Using VASP 6.6.1 at the rev-vdW-DF2 level, we obtain the volume per atom and density of 10 crystals of space group P-3m1, listed in the table. The mean atomic mass does not come from the calculations. It follows from the formula.

```
crystal    volume per atom (Å³)  mean atomic mass (u)  density (g/cm³)
CdZnS2                     22.3                  60.5             4.50
GeSn3Se8                   25.4                  88.4             5.77
GeSb4Se4                   27.0                  97.3             5.98
In2Ge2Te5                  29.5                 112.5             6.34
GeSb4Te4                   31.1                 118.9             6.36
SbTe                       32.3                 124.7             6.41
ZrPdTe4                    27.5                 118.0             7.12
TiWTeSe3                   22.4                  99.4             7.36
ZrWTeSe3                   24.0                 106.6             7.37
FeTe2                      22.8                 103.7             7.54
```

The volume per atom is largest for SbTe, at 32.3 Å³, and smallest for CdZnS2, at 22.3 Å³. Crystals with a larger volume per atom mostly have a higher mean atomic mass as well. A comparison of GeSn3Se8 and TiWTeSe3 runs against this tendency. GeSn3Se8 has the larger volume per atom of the two (25.4 Å³ against 22.4 Å³), while its mean atomic mass (88.4 u) is lower than that of TiWTeSe3 (99.4 u). GeSb4Se4 and ZrWTeSe3 also depart from the tendency. GeSb4Se4 has the larger volume per atom of the two, at 27.0 Å³ against 24.0 Å³, yet its mean atomic mass of 97.3 u is lower than the 106.6 u of ZrWTeSe3. CdZnS2 and TiWTeSe3 have nearly the same volume per atom (22.3 Å³ and 22.4 Å³), but clearly different values of the mean atomic mass (60.5 u and 99.4 u).